**Change in volume per atom and distance to the site's neighbours across point defects in crystals that contain hafnium**

Each row is one of 16 point defects in crystals that contain hafnium. The columns give change in volume per atom and distance to the site's neighbours. Every value was calculated with PET-OMAD-S, using UPET 0.3.1.

```
crystal,crystal structure,defect,change in volume (%),mean distance to neighbours (Å)
HfO2,P4_2/nmc,"6.25% F, +0.5% biaxial strain in the (001) plane",-0.270,2.1202
Hf8C5,R-3m,"Ti-doped, cell of 26 atoms",-0.942,2.1603
HfNb2Mo3N6,P-6m2,4.17% C,0.100,2.1611
Zr2Hf2NbN5,R3m,25% Ti,-2.131,2.1738
Hf2NbN3,P-3m1,"W-doped, cell of 24 atoms",-0.555,2.2055
ZrHf2N2,R-3m,14.3% Ti,-1.025,2.2137
Zr3HfN4,P-3m1,5.56% Ti,-0.815,2.2173
Zr3HfCN3,Pmmm,"Ti-doped, cell of 32 atoms",-0.973,2.2344
HfNbCN,R3m,"B-doped, +1.5% biaxial strain in the (0001) plane, cell of 28 atoms",0.409,2.2585
Hf2Ti2NbC5,R3m,20% B,2.616,2.3270
HfTi2CN2,Immm,"10% Bi, −0.8% biaxial strain in the (100) plane",2.802,2.3311
Hf4C3N,Pm-3m,25% Y,5.900,2.3344
HfN,rock salt,"Pt-doped, cell of 32 atoms",1.554,2.4152
Hf6C5,C2/m,20% Cl,5.568,2.5104
Hf2TiIrSi4,Pm,25% Zr,0.517,2.6539
HfFe2MoSb2,R3m,"Zr-doped, cell of 24 atoms",0.159,2.8261
```

For distance to the site's neighbours, Zr-doped HfFe2MoSb2 leads with 2.8261 Å. HfO2 with 6.25% F comes last with 2.1202 Å. The distance to the site's neighbours and the change in volume per atom tend to rise together. Crystals with a larger distance to the site's neighbours mostly have a larger change in volume per atom.

Not every pair fits. For ZrHf2N2 with 14.3% Ti, the distance to the site's neighbours is 2.2137 Å, larger than the 2.1202 Å of HfO2 with 6.25% F. Its change in volume per atom of −1.025 % is smaller than the −0.270 % of HfO2 with 6.25% F. The tendency also breaks for Ti-doped Zr3HfCN3 and HfNb2Mo3N6 with 4.17% C. Ti-doped Zr3HfCN3 leads in distance to the site's neighbours with 2.2344 Å to 2.1611 Å. Its change in volume per atom of −0.973 % is nonetheless smaller than the 0.100 % found for HfNb2Mo3N6 with 4.17% C. By distance to the site's neighbours, Hf2Ti2NbC5 with 20% B and Hf4C3N with 25% Y are almost equal, at 2.3270 Å and 2.3344 Å. By change in volume per atom, they are not, at 2.616 % and 5.900 %.